Table of volume per atom and density for elemental crystals

This table covers 8 elemental crystals. For each of them it gives the volume per atom and density. The values come from HSE03 calculations run in VASP 6.6.1.

```
crystal,volume per atom (Å³),density (g/cm³)
Cu (fcc),11.94,8.840
Cu (hcp),12.02,8.779
Cu (bcc),12.02,8.777
Te (P3_121),35.76,5.926
Li (fcc),20.44,0.564
Li (R-3m),20.48,0.563
Li (hcp),20.50,0.562
Li (bcc),20.57,0.560
```

Crystals with a larger volume per atom mostly have a lower density. Te and Li (R-3m) go against this tendency. Te has the larger volume per atom, 35.76 Å³ against 20.48 Å³. Yet its density is higher, 5.926 g/cm³ against 0.563 g/cm³. Comparison: Te against Li (R-3m). The volume per atom is larger for Te. Its mean atomic mass is also larger, 127.6 u against 6.9 u. Density equals mean atomic mass divided by volume per atom. The mass difference is the reason Te is denser. The mean volume per atom is 11.99 Å³ for the 3 crystals that contain copper. For the rest it is 23.55 Å³. Te has the largest volume per atom of the table, 35.76 Å³. Cu (fcc) has the smallest, 11.94 Å³.